### Carbon-doped crystals and their calculated maximum gap near the Fermi level and change in volume per atom

The table lists the maximum gap near the Fermi level and change in volume per atom of 12 carbon-doped crystals, as calculated with r2SCAN in VASP.

| crystal | crystal structure | defect | max. gap near the Fermi level (eV) | change in volume (%) |
|---|---|---|---|---|
| SiGe | wurtzite | C-doped, cell of 48 atoms | 0.587 | -2.8 |
| NaNO2 | Imm2 | C-doped, cell of 32 atoms | 2.715 | 1.8 |
| AlGa5N6 | R3 | C-doped, cell of 48 atoms | 2.391 | 0.5 |
| Zn3MoN4 | Pmn2_1 | C-doped, cell of 32 atoms | 1.718 | 0.5 |
| Ga2InAs3 | P3m1 | C-doped, cell of 36 atoms | 0.381 | -3.2 |
| HfSiO4 | I4_1/amd | C-doped, cell of 36 atoms | 1.896 | 1.3 |
| Si | C2/m | C-doped, cell of 32 atoms | 0.497 | -3.9 |
| Si13Ge3 | R3m | C-doped, cell of 32 atoms | 0.231 | -3.8 |
| Al5InN6 | Cm | C-doped, cell of 36 atoms | 2.175 | 0.9 |
| Sc3In2N5 | C2/m | C-doped, cell of 30 atoms | 1.635 | 0.8 |
| Si3Sn3N8 | P-6 | C-doped, cell of 28 atoms | 1.478 | 1.7 |
| Mg2SiGeN4 | Pc | C-doped, cell of 32 atoms | 2.232 | 1.2 |

Where the maximum gap near the Fermi level is larger, the change in volume per atom is, as a rule, larger too. An exception is formed by C-doped AlGa5N6 and C-doped Si3Sn3N8: the maximum gap near the Fermi level of C-doped AlGa5N6 (2.391 eV) is larger than that of C-doped Si3Sn3N8 (1.478 eV), yet its change in volume per atom (0.5 %) is smaller than that of C-doped Si3Sn3N8 (1.7 %).